Here we have 12 crystals that contain gallium, and for each one the table lists the mean nearest-neighbour distance and basal-plane Drude plasma energy, all calculated with PBEsol in the unnamed code.

| crystal | mean nearest-neighbour distance (Å) | basal-plane Drude plasma energy (eV) |
|---|---|---|
| SrGa2Ir3 (P6/mmm) | 2.643 | 3.9 |
| Ta2GaC (R3m) | 2.321 | 5.9 |
| AlGa2AsN2 (P3m1) | 2.010 | 3.6 |
| CaAl2Ga2 (P-3m1) | 2.682 | 5.5 |
| NaAlGa (P4/nmm) | 2.803 | 5.7 |
| LiGaSb (P6_3/mmc) | 2.861 | 4.0 |
| NbGa3 (I4/mmm) | 2.668 | 2.2 |
| GaInSbN (R3m) | 2.181 | 3.4 |
| GaCuAg (P3m1) | 2.598 | 8.5 |
| Zr2Ga (I4/mcm) | 2.798 | 3.5 |
| Ga4CuIr (I422) | 2.571 | 6.0 |
| NbGaRhRu (P4mm) | 2.612 | 5.0 |

Here the basal-plane Drude plasma energy doesn't say much about the mean nearest-neighbour distance, and the two don't line up in any clear way. Nothing in the table has a basal-plane Drude plasma energy above that of GaCuAg, 8.5 eV, or below that of NbGa3, 2.2 eV.